Here we look at 7 films that contain zinc. Their band gap, mean nearest-neighbour distance and electron affinity, as listed below, are results of calculations with PBEsol, performed in the unnamed plane-wave code.

```
crystal	crystal structure	film	band gap (eV)	mean nearest-neighbour distance (Å)	electron affinity (eV)
TiZnO3(10-11)	R-3	8.4 Å	2.75	1.85	3.97
Mg2Zn3TeSe4(11-20)	R3m	6.2 Å	2.14	2.46	3.59
Mg2Zn2HgSe5(100)	I-4m2	4.1 Å	1.81	2.43	3.78
SrZnO2(010)	Pnma	6.6 Å	1.78	2.04	3.24
ZnBeTe2(110)	I-42d	6.2 Å	1.33	2.43	4.04
ZnTe(11-20)	P6_422	11.4 Å	0.43	2.60	4.31
Zn2Sn2SO5(001)	–	12 Å, S at the surface	0.26	2.00	5.71
```

The electron affinity ranges from 3.24 eV for SrZnO2(010) to 5.71 eV for Zn2Sn2SO5(001). When we compare band gap and electron affinity, we find that they tend to move in opposite directions: a larger band gap mostly goes with a smaller electron affinity. The tendency does not hold for every pair. Compare TiZnO3(10-11) and SrZnO2(010): TiZnO3(10-11) has the larger band gap (2.75 eV against 1.78 eV), while its electron affinity is larger (3.97 eV against 3.24 eV).